## Table of minimum direct gaps: crystals that contain zinc

For 12 crystals that contain zinc, the minimum direct gaps were calculated with GLLB-SC using GPAW, and the table gives the results. The geometries used here were relaxed with r2SCAN in an earlier step. The mean atomic mass is not a calculated result but follows from the formula.

| crystal | minimum direct gap (eV) | mean atomic mass (u) |
|---|---|---|
| Zn3HgTe2Se2 (Pm) | 0.66 | 101.2 |
| LiZnAs (half-Heusler) | 1.21 | 49.1 |
| ZnCd4Te5 (Imm2) | 1.37 | 115.3 |
| ZnCd5Se6 (P3m1) | 1.39 | 91.8 |
| ZnCdSe2 (R3m) | 1.50 | 83.9 |
| MgZn3Cd2O6 (Cm) | 2.06 | 45.1 |
| Zn2Pb2SeS3 (P3m1) | 2.33 | 90.0 |
| ZnCd5S6 (P3m1) | 2.35 | 68.3 |
| Na2Zn2O3 (P4_32_12) | 3.53 | 32.1 |
| Mg3Zn3Cd2S8 (Cmm2) | 3.93 | 46.9 |
| HfZnN2 (P3m1) | 3.95 | 68.0 |
| Sc4ZnCdO8 (F-43m) | 5.60 | 34.7 |

Crystals with a higher mean atomic mass mostly have a smaller minimum direct gap. Zn2Pb2SeS3 and LiZnAs run against this tendency: Zn2Pb2SeS3 has the higher mean atomic mass (90.0 u against 49.1 u), yet its minimum direct gap is larger, 2.33 eV against 1.21 eV. The 3 crystals that contain oxygen have a mean minimum direct gap of 3.73 eV, the others one of 2.08 eV. The minimum direct gap ranges from 0.66 eV for Zn3HgTe2Se2 to 5.60 eV for Sc4ZnCdO8.